Calculations with r2SCAN+D3(BJ) in GPAW 26.7.0 give the minimum direct gap and formation energy for the 14 crystals that contain bromine in the table below. The mean atomic mass is fixed by the composition, so it is given here without any calculation.

```
crystal   structure  mean atomic mass (u)  minimum direct gap (eV)  formation energy (eV/atom)
SrCaBr4      P4/nmm                    75                     4.16                     -2.3271
Mg2BrCl3       P3m1                    39                     5.49                     -2.1393
ZrBr4          P2/c                    82                     3.18                     -1.8360
ZrPbBr6        P312                    97                     2.93                     -1.6150
Au5HBr4      I4/mmm                   131                     0.17                     -0.0117
NbBr4          C2/m                    83                     1.10                     -1.2888
SnAsBr         P3m1                    91                     1.14                     -0.3236
GePbBr6        P312                    95                     1.52                     -0.8825
PBr3           P6_3                    68                     3.39                     -0.6040
BiBr           C2/m                   144                     0.97                     -0.6730
PBr2            P-1                    64                     2.28                     -0.5268
SrPbBr4      P4/nmm                   102                     3.30                     -1.7674
TiBr4          C2/c                    73                     2.04                     -1.5684
BeBrCl         Ima2                    41                     6.42                     -1.4841
```

- The minimum direct gap is largest for BeBrCl, at 6.42 eV, and smallest for Au5HBr4, at 0.17 eV.
- Crystals with a higher mean atomic mass mostly have a smaller minimum direct gap.
- One exception: SrPbBr4 has a higher mean atomic mass than NbBr4 (102 u against 83 u), while its minimum direct gap is larger (3.30 eV against 1.10 eV).
- A further exception is found for SrCaBr4 and PBr2. The mean atomic mass of SrCaBr4 is higher (75 u against 64 u), but its minimum direct gap of 4.16 eV is larger than the 2.28 eV of PBr2.